Crystals that contain copper: formation energy, density and mean nearest-neighbour distance

The following values of the formation energy, density and mean nearest-neighbour distance refer to 9 crystals that contain copper and were obtained from MACE-MPA-0 calculations performed with MACE.

```
crystal      structure  formation energy (eV/atom)  density (g/cm³)  mean nearest-neighbour distance (Å)
Al3Ni2Cu3         P4mm                      -0.218             6.41                                 2.49
AlCuC2O6           R-3                      -1.669             3.59                                 1.47
CoCu2        CdI2 type                       0.104             8.91                                 2.52
Hf4Cu3SnO12       Im-3                      -2.486             8.48                                 2.06
ZrCu6Mo           Pmm2                       0.071             8.59                                 2.60
KVCu3S4          P-43m                      -0.639             3.54                                 2.33
Al3Co2Cu3        P-6m2                      -0.166             6.13                                 2.39
Hf4CuAg           C2/m                      -0.125            12.44                                 2.90
Ba2CuTeO2       P4/mmm                      -1.774             6.18                                 2.55
```

Among the crystals listed, Hf4CuAg has the largest mean nearest-neighbour distance, at 2.90 Å, and AlCuC2O6 the smallest, at 1.47 Å. Taken as a whole, the data suggest that a larger mean nearest-neighbour distance is usually accompanied by a higher density. One departure from this pattern concerns Al3Co2Cu3 and Hf4Cu3SnO12. The mean nearest-neighbour distance of Al3Co2Cu3 is larger (2.39 Å against 2.06 Å), while its density is lower (6.13 g/cm³ against 8.48 g/cm³).